### Computed electron–phonon coupling constant and basal-plane product of resistivity and mean free path for crystals that contain yttrium

Below are the electron–phonon coupling constant and basal-plane product of resistivity and mean free path for 11 crystals that contain yttrium. I computed every value with r2SCAN in the unnamed code.

```json
[
  {"crystal": "Y3Mg2In", "structure": "P-3m1", "electron–phonon coupling λ": 0.28, "basal-plane product of resistivity and mean free path (×10⁻¹⁶ Ω m²)": 22.43},
  {"crystal": "YHfN2", "structure": "R-3m", "electron–phonon coupling λ": 0.44, "basal-plane product of resistivity and mean free path (×10⁻¹⁶ Ω m²)": 12.49},
  {"crystal": "Y3Zn2Au", "structure": "P4/mmm", "electron–phonon coupling λ": 0.49, "basal-plane product of resistivity and mean free path (×10⁻¹⁶ Ω m²)": 14.12},
  {"crystal": "Y3Zn2Ag", "structure": "P4/mmm", "electron–phonon coupling λ": 0.49, "basal-plane product of resistivity and mean free path (×10⁻¹⁶ Ω m²)": 13.98},
  {"crystal": "Y3Mg2Sn", "structure": "P-3m1", "electron–phonon coupling λ": 0.23, "basal-plane product of resistivity and mean free path (×10⁻¹⁶ Ω m²)": 40.22},
  {"crystal": "YB2", "structure": "P6/mmm", "electron–phonon coupling λ": 0.41, "basal-plane product of resistivity and mean free path (×10⁻¹⁶ Ω m²)": 11.19},
  {"crystal": "YAu2", "structure": "I4/mmm", "electron–phonon coupling λ": 0.22, "basal-plane product of resistivity and mean free path (×10⁻¹⁶ Ω m²)": 17.23},
  {"crystal": "Y3Zn2Cu", "structure": "P4/mmm", "electron–phonon coupling λ": 0.57, "basal-plane product of resistivity and mean free path (×10⁻¹⁶ Ω m²)": 13.01},
  {"crystal": "Lu2Y2O", "structure": "P4/mmm", "electron–phonon coupling λ": 0.75, "basal-plane product of resistivity and mean free path (×10⁻¹⁶ Ω m²)": 14.64},
  {"crystal": "YAl2Si2", "structure": "P-3m1", "electron–phonon coupling λ": 0.28, "basal-plane product of resistivity and mean free path (×10⁻¹⁶ Ω m²)": 12.47},
  {"crystal": "Y3Zn2Pd", "structure": "P4/mmm", "electron–phonon coupling λ": 0.45, "basal-plane product of resistivity and mean free path (×10⁻¹⁶ Ω m²)": 13.17}
]
```

Y3Mg2Sn has the largest basal-plane product of resistivity and mean free path in the table (40.22 ×10⁻¹⁶ Ω m²), and YB2 has the smallest basal-plane product of resistivity and mean free path (11.19 ×10⁻¹⁶ Ω m²). There is no clear trend linking the electron–phonon coupling constant to the basal-plane product of resistivity and mean free path across these rows. Replacing one element by the next in its group, Y3Zn2Cu 13.01 ×10⁻¹⁶ Ω m², Y3Zn2Ag 13.98 ×10⁻¹⁶ Ω m², Y3Zn2Au 14.12 ×10⁻¹⁶ Ω m², raises the basal-plane product of resistivity and mean free path each time.